### Table of band gap, density and volume per atom for crystals of two elements

The 11 crystals of two elements in the table are listed with their band gap, density and volume per atom. These were obtained from calculations with PBEsol+D3(BJ) in Quantum ESPRESSO. The mean atomic mass requires no calculation beyond the formula.

| crystal | structure | band gap (eV) | mean atomic mass (u) | density (g/cm³) | volume per atom (Å³) |
|---|---|---|---|---|---|
| HgSe | rock salt | 0.000 | 140 | 10.6 | 22.000 |
| AgI | rock salt | 0.229 | 117 | 7.6 | 25.508 |
| Sb2Se3 | R-3m | 0.000 | 96 | 6.4 | 24.767 |
| CdS | wurtzite | 1.109 | 72 | 5.0 | 24.130 |
| SrO | rock salt | 3.185 | 52 | 5.3 | 16.353 |
| ZnO | rock salt | 0.991 | 41 | 7.1 | 9.508 |
| AlN | zinc blende | 3.185 | 20 | 3.3 | 10.321 |
| AlN | wurtzite | 4.219 | 20 | 3.3 | 10.298 |
| P3N5 | Imm2 | 2.601 | 20 | 3.7 | 9.057 |
| N2O | Pnma | 5.835 | 15 | 1.6 | 15.710 |
| BN | wurtzite | 4.928 | 12 | 3.5 | 5.824 |

Crystals with a higher mean atomic mass mostly have a smaller band gap. An exception: SrO, with a higher mean atomic mass than P3N5 (52 u against 20 u), has a band gap of 3.185 eV, which is larger than the 2.601 eV of P3N5. Of the crystals in the table, 5 contain nitrogen. Their mean band gap is 4.154 eV, against 0.919 eV for the remaining ones.